Here we give the effective electron mass and band gap for 6 crystals that contain arsenic. These are calculated values, obtained with RPBE in GPAW 26.7.0. Before these calculations, all structures were relaxed with a different method, LDA. Mean atomic masses were not computed in this study but derived from the formulas.

| crystal | structure | electron mass (mₑ) | band gap (eV) | mean atomic mass (u) |
|---|---|---|---|---|
| Al2In2SbAs3 | Pm | 0.063 | 0.64 | 79 |
| GaIn7As2P6 | Pm | 0.058 | 0.70 | 76 |
| AlIn7As2P6 | Pm | 0.075 | 0.90 | 73 |
| In7BAs2P6 | Pm | 0.094 | 0.30 | 72 |
| K2SnBiAsS6 | P3 | 0.798 | 1.45 | 61 |
| K2SnAs2S6 | P-3 | 0.547 | 1.42 | 49 |

In this set, a higher mean atomic mass generally comes with a smaller effective electron mass, although the relation is not strict. The trend has exceptions. Al2In2SbAs3 has a higher mean atomic mass than GaIn7As2P6 (79 u against 76 u), yet its effective electron mass, 0.063 mₑ, is larger than that of GaIn7As2P6, 0.058 mₑ. If we split the table into crystals that contain phosphorus and those that do not, the 3 in the first group have a mean effective electron mass of 0.076 mₑ and the rest a mean of 0.469 mₑ.